**Table of static permittivity and volume per atom for crystals of space group P1**

For 8 crystals of space group P1, I computed the static permittivity and volume per atom with the unnamed plane-wave code at the PBE level, and the results are collected in the following table.

```
crystal	static relative permittivity	volume per atom (Å³)
Y2AlGa2InN6	13.16	14.072
SiGe4SnN8	13.13	11.913
Y2Al2GaInN6	13.04	13.832
Zn4SiGe2SnN8	11.45	11.929
Al3GaIn2N6	10.91	12.377
Zn4SiGe3N8	10.44	12.041
Al3Ga2InN6	10.28	11.800
Zn4Si3GeN8	10.02	11.423
```

The volume per atom ranges from 11.423 Å³ for Zn4Si3GeN8 to 14.072 Å³ for Y2AlGa2InN6. Crystals with a larger volume per atom mostly have a higher static permittivity as well. The tendency does not hold for Al3GaIn2N6 and SiGe4SnN8. The volume per atom is 12.377 Å³ for Al3GaIn2N6 and 11.913 Å³ for SiGe4SnN8, so it is larger for Al3GaIn2N6, whereas the static permittivity of Al3GaIn2N6 (10.91) is lower than that of SiGe4SnN8 (13.13).

As is usual for PBE, the volumes are likely slightly too large and the densities slightly too low.